For 9 crystals of space group P-4m2, the table gives Fermi velocity, volume per atom and lattice parameter c as calculated with r2SCAN in the unnamed plane-wave code. The mean atomic mass is not a result of the calculations but follows directly from the formula.

| crystal | mean Fermi velocity (×10⁵ m/s) | mean atomic mass (u) | volume per atom (Å³) | c (Å) |
|---|---|---|---|---|
| VSiC2 | 3.165 | 25.76 | 11.1 | 4.55 |
| ZnCuS2 | 3.352 | 48.26 | 18.4 | 5.39 |
| TiWC2 | 5.160 | 63.93 | 12.9 | 4.72 |
| VWC2 | 3.821 | 64.70 | 12.1 | 4.58 |
| WGeC2 | 5.611 | 70.12 | 12.8 | 4.83 |
| AlSbAs2 | 5.344 | 74.65 | 27.7 | 6.45 |
| In2SbN | 4.553 | 91.35 | 24.0 | 6.10 |
| GePb2C | 4.391 | 124.76 | 25.0 | 6.00 |
| InAuSb2 | 6.983 | 138.83 | 32.1 | 6.20 |

In most cases, the Fermi velocity is higher where the mean atomic mass is higher. Against the trend, the Fermi velocity of GePb2C (4.391 ×10⁵ m/s) is lower than that of WGeC2 (5.611 ×10⁵ m/s), even though the mean atomic mass of GePb2C is higher, 124.76 u against 70.12 u. Looking at the Fermi velocity alone, the range runs from 3.165 ×10⁵ m/s for VSiC2 to 6.983 ×10⁵ m/s for InAuSb2.